**Computed values for crystals of space group P3m1: lattice parameter a and effective electron mass**

Below are the lattice parameter a and effective electron mass of 8 crystals of space group P3m1. All values come from calculations with PW91 in SIESTA.

| crystal | a (Å) | electron mass (mₑ) |
|---|---|---|
| CdZnS2 | 4.025 | 0.145 |
| Cd6SeS5 | 4.207 | 0.114 |
| Si2SnC3 | 3.283 | 0.308 |
| ScGaSb2 | 4.495 | 0.072 |
| AlGaInN3 | 3.304 | 0.119 |
| MgZnO2 | 3.309 | 0.259 |
| ScGaAs2 | 4.184 | 0.098 |
| ScInN2 | 3.577 | 0.203 |

With 0.308 mₑ, the effective electron mass of Si2SnC3 is the largest in the table. The effective electron mass of ScGaSb2, 0.072 mₑ, is the smallest. There is a general trend in the table. When the effective electron mass is larger, the lattice parameter a is in most cases smaller. The trend does not hold for ScInN2 and AlGaInN3. Although ScInN2 has the larger effective electron mass, 0.203 mₑ compared with 0.119 mₑ, its lattice parameter a of 3.577 Å is larger than that of AlGaInN3, 3.304 Å. Averaged over the 3 crystals that contain gallium, the effective electron mass comes to 0.096 mₑ, compared with 0.206 mₑ for the rest.